### Data on maximum atomic spin moment and maximum gap near the Fermi level for oxygen-doped crystals

The table below holds the maximum atomic spin moment and maximum gap near the Fermi level of 6 oxygen-doped crystals, obtained from PBE calculations performed in CP2K. Before the calculations, each crystal structure was relaxed with PBEsol.

```
crystal,crystal structure,defect,max. spin moment of an atom (μB),max. gap near the Fermi level (eV)
BN,Cmc2_1,"O-doped, +1.6% biaxial strain in the (11-20) plane, cell of 32 atoms",0.9,3.76
LiCl,Immm,"O-doped, +1.6% biaxial strain in the (110) plane, cell of 32 atoms",0.9,5.15
Si3Ge3N8,C2,"O-doped, cell of 28 atoms",0.6,1.14
CsAs4F13,I-4,"O-doped, cell of 36 atoms",0.5,3.38
Sc2Al3InN6,P31m,"O-doped, cell of 36 atoms",0.4,1.82
BAs,–,"O-doped, sheet, cell of 32 atoms",0.2,0.73
```

Crystals with a larger maximum gap near the Fermi level tend to have a larger maximum atomic spin moment as well. The trend does not hold for O-doped CsAs4F13 and O-doped Si3Ge3N8. Although the maximum gap near the Fermi level of O-doped CsAs4F13 is larger (3.38 eV versus 1.14 eV), its maximum atomic spin moment, 0.5 μB, is smaller than that of O-doped Si3Ge3N8, 0.6 μB.